The table holds the density of states near the Fermi level and substitution energy of 10 point defects in crystals that contain niobium. All values are my own calculations with r2SCAN+D3(BJ), run in VASP 6.6.1.

```
crystal     crystal structure                      defect  DOS within 0.4 eV of the Fermi level (states/eV per atom)  substitution energy (eV)
TiNb2PtS8                P3m1  Zr-doped, cell of 48 atoms                                                      0.339                     -1.56
NbMoSe4                 P-6m2   W-doped, cell of 24 atoms                                                      0.375                      0.40
NbS2                CdI2 type  Se-doped, cell of 27 atoms                                                      0.515                      0.45
Nb2PdSe2S4               C2/m  Ga-doped, cell of 45 atoms                                                      0.153                      0.46
Nb2WMoS8                 Pmm2  Se-doped, cell of 24 atoms                                                      0.397                      0.46
NbW2MoS8                 Pmm2  Br-doped, cell of 48 atoms                                                      0.185                      0.73
NbSe2                   P-6m2  As-doped, cell of 36 atoms                                                      0.727                      1.69
NbWMo2Se8               P-6m2  Bi-doped, cell of 36 atoms                                                      0.362                      2.62
Nb2Sn2SeS7               P3m1  Bi-doped, cell of 36 atoms                                                      0.341                      3.00
NbWSe4                  P-6m2  Sb-doped, cell of 24 atoms                                                      0.465                      3.61
```

- The highest density of states near the Fermi level here belongs to As-doped NbSe2, at 0.727 states/eV per atom. At the other end is Ga-doped Nb2PdSe2S4, with 0.153 states/eV per atom.
- The density of states near the Fermi level and the substitution energy appear unrelated here.
- I note that Zr-doped TiNb2PtS8 and Bi-doped Nb2Sn2SeS7 share nearly the same density of states near the Fermi level (0.339 states/eV per atom, 0.341 states/eV per atom) but differ clearly in substitution energy (-1.56 eV, 3.00 eV).
- I get a mean density of states near the Fermi level of 0.322 states/eV per atom for the 6 crystals that contain sulfur and 0.482 states/eV per atom for the remaining ones.

All defects here are neutral. Their energies refer to exchanging atoms with the pure elements.